For 17 crystals that contain molybdenum we computed the densities of states near the Fermi level at the WC level in SIESTA 5.4.2. The results are given in the following table. We took structures that had already been relaxed with r2SCAN. The mean atomic mass is not a calculated result. It follows directly from the formula.

| crystal | DOS within 0.2 eV of the Fermi level (states/eV per atom) | mean atomic mass (u) |
|---|---|---|
| TaMoN2 (P3m1) | 0.329 | 76.2 |
| WMo (Cmm2) | 0.568 | 139.9 |
| Mo2N (I4_1/amd) | 0.717 | 68.6 |
| Ga2Mo3 (P4/mbm) | 0.760 | 85.5 |
| Ti2Cu5AgMo2 (P4mm) | 0.528 | 71.3 |
| MoSn (P2_13) | 0.959 | 107.3 |
| Mo3P2 (P4/mbm) | 0.779 | 70.0 |
| Ti3Ru2Mo (P4/mmm) | 0.696 | 73.6 |
| MoSi (P2_13) | 0.675 | 62.0 |
| Ti2VMoSi4 (Pmm2) | 0.575 | 44.4 |
| Ti2PtMoSi4 (Pm) | 0.662 | 62.4 |
| NbMoS3 (P2_1/m) | 0.353 | 57.0 |
| GaMo (P2_13) | 0.722 | 82.8 |
| HfTa2MoC4 (R3m) | 0.322 | 85.5 |
| InMo (P4/nmm) | 0.501 | 105.4 |
| Ti2NbMoSi4 (Pmm2) | 0.555 | 49.6 |
| Ti3Ni2Mo (P4/mmm) | 1.165 | 59.5 |

We see no clear link between the density of states near the Fermi level and the mean atomic mass for these crystals. The density of states near the Fermi level is highest for Ti3Ni2Mo (1.165 states/eV per atom) and lowest for HfTa2MoC4 (0.322 states/eV per atom).

Not every crystal here is known to be makeable. Calculations like these cannot show that, and some exist only on paper.